# Calculated band gaps for crystals of three elements

For 10 crystals of three elements the calculated band gaps are given below. The calculations used HSE06 and were run in VASP. These calculations start from structures relaxed earlier with r2SCAN. The mean atomic mass needs no calculation, since it follows from the formula of each crystal.

```
crystal	mean atomic mass (u)	band gap (eV)
Cd3HgSe4 (Pc)	106.71	1.1
AlGa6Sb7 (Imm2)	92.69	1.0
Cd4Se3S (P4/mmm)	89.83	0.4
Li3SbTe4 (Cmmm)	81.62	0.0
Al5GaSb6 (P3m1)	77.93	1.4
TiSeS (I2_12_12_1)	52.97	1.8
BaGeO3 (P2_12_12_1)	51.59	5.5
Al7Sb3P4 (R3m)	48.43	0.9
SrCu2O3 (Cmmm)	43.78	0.0
AlGa4N5 (R3m)	37.59	3.4
```

Across these crystals, the band gap does not follow the mean atomic mass in any obvious way.